For 13 crystals that contain tellurium, the table reports the minimum direct gap and volume per atom. These are calculated values: GPAW was used with r2SCAN+D3(BJ) throughout. The mean atomic mass needs no calculation. It is given by the formula of each crystal.

| crystal | mean atomic mass (u) | minimum direct gap (eV) | volume per atom (Å³) |
|---|---|---|---|
| MoTeSe (C2/m) | 101 | 1.226 | 23.02 |
| Ga3CuP2Te2 (P-4m2) | 74 | 0.635 | 23.30 |
| Hf2TeSeS2 (Pm) | 105 | 0.425 | 25.27 |
| Ga2TeS2 (I4_1md) | 66 | 2.586 | 25.40 |
| ZnTe (wurtzite) | 96 | 1.987 | 27.80 |
| ZnTe (zinc blende) | 96 | 1.944 | 27.81 |
| Al2TeSe (P6_3mc) | 65 | 1.852 | 28.05 |
| ZrTeSe (P6_3mc) | 99 | 0.860 | 28.31 |
| ZrGeTe4 (Cmc2_1) | 112 | 0.558 | 29.63 |
| Ga2HgTe4 (I-4) | 121 | 1.223 | 31.83 |
| MgTe (wurtzite) | 76 | 3.267 | 33.20 |
| BiSbTe3 (P3m1) | 143 | 0.411 | 33.61 |
| GeBiTe3 (R-3) | 133 | 0.632 | 33.78 |

Looking at the mean atomic mass and the minimum direct gap side by side, one tends to fall as the other rises. Not every pair follows the trend. MoTeSe, whose mean atomic mass is higher than that of Ga3CuP2Te2 (101 u versus 74 u), has a minimum direct gap of 1.226 eV, which is larger than the 0.635 eV found for Ga3CuP2Te2. Likewise, MgTe has a higher mean atomic mass than Al2TeSe (76 u and 65 u), yet the minimum direct gap of MgTe (3.267 eV) is larger than the minimum direct gap of Al2TeSe (1.852 eV). Of all crystals in the table, MgTe has the largest minimum direct gap (3.267 eV) and BiSbTe3 the smallest (0.411 eV).